Calculations with PET-OMAD-S in UPET gave the volume per atom and lattice parameter c of 7 crystals of space group P2 that contain nitrogen. These values are collected in the table.

```json
[
  {"crystal": "Al2Ga2AsPN2", "volume per atom (Å³)": 15.56, "c (Å)": 4.99},
  {"crystal": "Sc6AlInN8", "volume per atom (Å³)": 11.00, "c (Å)": 5.45},
  {"crystal": "Hf2Ti2CN", "volume per atom (Å³)": 14.29, "c (Å)": 5.52},
  {"crystal": "Y2Sc2AlIn3N8", "volume per atom (Å³)": 12.23, "c (Å)": 5.63},
  {"crystal": "Ta3Mo3CN5", "volume per atom (Å³)": 10.32, "c (Å)": 6.37},
  {"crystal": "Ta3Mo3C4N2", "volume per atom (Å³)": 10.51, "c (Å)": 6.39},
  {"crystal": "Ta3Mo3C5N", "volume per atom (Å³)": 10.62, "c (Å)": 6.41}
]
```

The lattice parameter c is largest for Ta3Mo3C5N and smallest for Al2Ga2AsPN2. The values are 6.41 Å and 4.99 Å. Where the lattice parameter c is larger, the volume per atom is mostly smaller. Check Ta3Mo3C5N and Ta3Mo3CN5 for yourself. Ta3Mo3C5N has the larger lattice parameter c (6.41 Å, against 6.37 Å for Ta3Mo3CN5), yet its volume per atom (10.62 Å³) is larger than that of Ta3Mo3CN5 (10.32 Å³).